Listed here are 11 films with (110) faces with their ionisation energy, minimum direct gap and electron affinity, calculated at the HSE06 level using VASP. Before these calculations, I relaxed the crystal structures with PBE.

| crystal | crystal structure | film | ionisation energy (eV) | minimum direct gap (eV) | electron affinity (eV) |
|---|---|---|---|---|---|
| HfC(110) | zinc blende | 14.3 Å | 3.6 | 1.083 | 2.74 |
| K2SiBrF5(110) | – | 12 Å, Br at the surface | 4.8 | 2.773 | 2.06 |
| ZnSnSb2(110) | I-42d | 4.5 Å | 5.2 | 1.320 | 4.15 |
| BSb(110) | – | 8 Å, Sb at the surface | 5.2 | 1.680 | 4.27 |
| MgZnO2(110) | P4/mmm | 8.6 Å | 5.6 | 4.046 | 2.85 |
| SnS2(110) | Pa-3 | 6.8 Å | 5.9 | 1.176 | 5.15 |
| BeS(110) | zinc blende | 12.1 Å | 7.2 | 4.414 | 3.45 |
| Si7S12O2(110) | – | 14 Å, O at the surface | 8.4 | 4.338 | 4.05 |
| In2Ge2O7(110) | C2/m | 16.0 Å | 8.6 | 3.305 | 5.46 |
| GeSnO4(110) | I4_1md | 4.7 Å | 9.4 | 3.566 | 5.89 |
| RbNaTiF6(110) | F-43m | 12.0 Å | 10.0 | 6.455 | 3.52 |

RbNaTiF6(110) has the highest ionisation energy in the table, at 10.0 eV, while HfC(110) has the lowest, at 3.6 eV. Where one crystal has a larger minimum direct gap than another, its ionisation energy is in most cases higher too. The tendency does not hold for K2SiBrF5(110) and SnS2(110). The minimum direct gap is 2.773 eV for K2SiBrF5(110) and 1.176 eV for SnS2(110), so it is larger for K2SiBrF5(110), whereas the ionisation energy of K2SiBrF5(110) (4.8 eV) is lower than that of SnS2(110) (5.9 eV).